### Calculated Poisson's ratio, transverse speed of sound, longitudinal speed of sound and formation energy of crystals of space group Pm-3m

The table below lists the Poisson's ratio, transverse speed of sound, longitudinal speed of sound and formation energy of 9 crystals of space group Pm-3m, all calculated with PBEsol in ABINIT 10.8.3.

| crystal | Poisson's ratio | transverse speed of sound (km/s) | longitudinal speed of sound (km/s) | formation energy (eV/atom) |
|---|---|---|---|---|
| Ag4I3Br | 0.37 | 1.37 | 3.04 | −0.326 |
| Rb3AuO | 0.26 | 1.47 | 2.60 | −0.616 |
| Na3AuO | 0.24 | 2.09 | 3.57 | −0.762 |
| Ba3MgO | 0.30 | 1.74 | 3.27 | −1.036 |
| Hf4O | 0.26 | 2.49 | 4.38 | −1.112 |
| Li3AuO | 0.24 | 2.36 | 4.02 | −1.173 |
| Ti4C3N | 0.20 | 6.36 | 10.39 | −1.232 |
| LuTi3N4 | 0.21 | 4.93 | 8.16 | −1.855 |
| Lu3TiN4 | 0.18 | 3.93 | 6.28 | −1.882 |

The formation energy is highest for Ag4I3Br, at −0.326 eV/atom, and lowest for Lu3TiN4, at −1.882 eV/atom. There is a general tendency for the formation energy to be lower in crystals whose transverse speed of sound is higher.

This is not without exceptions. Ti4C3N, whose transverse speed of sound of 6.36 km/s is higher than that of Lu3TiN4 (3.93 km/s), has a formation energy of −1.232 eV/atom, which is higher than the −1.882 eV/atom of Lu3TiN4. The 3 crystals that contain titanium have a mean formation energy of −1.656 eV/atom, while the remaining ones average −0.838 eV/atom.